The following table gives calculated values for 12 crystals that contain cobalt: the maximum atomic spin moment, mean nearest-neighbour distance and density, obtained with PBEsol in VASP. The mean atomic mass is simply worked out from the formula, not obtained from the calculations.

```
crystal        structure  max. spin moment of an atom (μB)  mean nearest-neighbour distance (Å)  mean atomic mass (u)  density (g/cm³)
FeCoBi2O6             R3                              3.64                                 2.01                 62.87              9.2
Co2PdB              Pnma                              1.20                                 2.07                 58.77              9.7
Co5Ni3SiGe3         P3m1                              0.42                                 2.33                 59.73              9.0
MnFe2Co             Imma                              2.46                                 2.42                 56.39              8.6
MnAlFeCo           F-43m                              2.35                                 2.43                 49.17              7.4
MnFeCo5Pd         P4/mmm                              2.80                                 2.45                 63.98              9.7
Co2NiCu             Pmm2                              1.63                                 2.45                 60.03              9.4
GdCo5             P6/mmm                              6.65                                 2.47                 75.32              9.5
Sc2CoSiAs4         P-6m2                              1.46                                 2.47                 59.58              4.4
Al6Co2Ni2CuPt       Pmm2                              0.47                                 2.48                 54.65              7.4
HfFeCoNi            Pmm2                              2.57                                 2.50                 87.99             11.2
FeCoAu              Pmm2                              2.82                                 2.50                103.92             13.2
```

The maximum atomic spin moment ranges from 0.42 μB for Co5Ni3SiGe3 to 6.65 μB for GdCo5. Crystals with a higher mean atomic mass tend to have a larger maximum atomic spin moment as well, though not without exception. Compare Co5Ni3SiGe3 with MnAlFeCo: the mean atomic mass is higher for Co5Ni3SiGe3 (59.73 u) than for MnAlFeCo (49.17 u), while the maximum atomic spin moment of Co5Ni3SiGe3 (0.42 μB) is smaller than that of MnAlFeCo (2.35 μB). This is an exception to the tendency. If we take only the 4 crystals that contain nickel, the mean maximum atomic spin moment is 1.27 μB. The crystals outside this group give a mean of 2.92 μB.